This table gives the longitudinal speed of sound and effective electron mass of 6 crystals of space group C2/m that contain oxygen. The values are results of calculations with PBEsol in VASP 6.6.1.

```
crystal,longitudinal speed of sound (km/s),electron mass (mₑ)
Al4SiO8,9.81,0.4
HfSi2GeO8,8.39,0.4
Ge3PbO8,6.71,0.2
AlGa2Cu3O6,6.67,0.5
Lu2Si2O7,6.22,0.5
Ta2CdO6,4.80,0.9
```

- At the top of the range lies Ta2CdO6, with an effective electron mass of 0.9 mₑ. At the bottom lies Ge3PbO8, with 0.2 mₑ.
- The longitudinal speed of sound and the effective electron mass tend to move in opposite directions. Where the longitudinal speed of sound is higher, the effective electron mass is mostly smaller.
- Not every pair follows this. Al4SiO8 has a longitudinal speed of sound of 9.81 km/s, and Ge3PbO8 one of 6.71 km/s. The effective electron mass of Al4SiO8 is larger, however, at 0.4 mₑ compared with 0.2 mₑ.